### A comparison of substitution energy and maximum gap near the Fermi level across chlorine-doped crystals that contain oxygen

For 7 chlorine-doped crystals that contain oxygen, the substitution energy and maximum gap near the Fermi level were calculated with r2SCAN using VASP, and the results are gathered in the following table.

| crystal | crystal structure | defect | substitution energy (eV) | max. gap near the Fermi level (eV) |
|---|---|---|---|---|
| Ca3CdO4 | Cmmm | Cl-doped, cell of 32 atoms | 4.08 | 2.8 |
| ZnWO4 | P2/c | Cl-doped, cell of 24 atoms | 3.38 | 2.6 |
| Nb4Ag2O11 | R3c | Cl-doped, cell of 34 atoms | 4.40 | 2.3 |
| LaCuSO | P4/nmm | Cl-doped, cell of 32 atoms | 0.94 | 1.5 |
| GeSn3O8 | Immm | Cl-doped, cell of 24 atoms | 4.36 | 1.1 |
| Mg2ZnCdO4 | P4/mmm | Cl-doped, cell of 32 atoms | 4.54 | 0.9 |
| Ca3PbO | Pm-3m | Cl-doped, cell of 35 atoms | 4.04 | 0.2 |

The largest maximum gap near the Fermi level in the table is found for Cl-doped Ca3CdO4, namely 2.8 eV, and the smallest for Cl-doped Ca3PbO, namely 0.2 eV. For the crystals considered here, knowing the substitution energy says little about the maximum gap near the Fermi level, as no consistent relation between them can be seen. Cl-doped Nb4Ag2O11 and Cl-doped GeSn3O8 have nearly the same substitution energy, 4.40 eV and 4.36 eV, yet their values of maximum gap near the Fermi level differ clearly, at 2.3 eV and 1.1 eV.

Here the defects carry no charge, and their energies are defined with respect to atoms exchanged with the pure elements.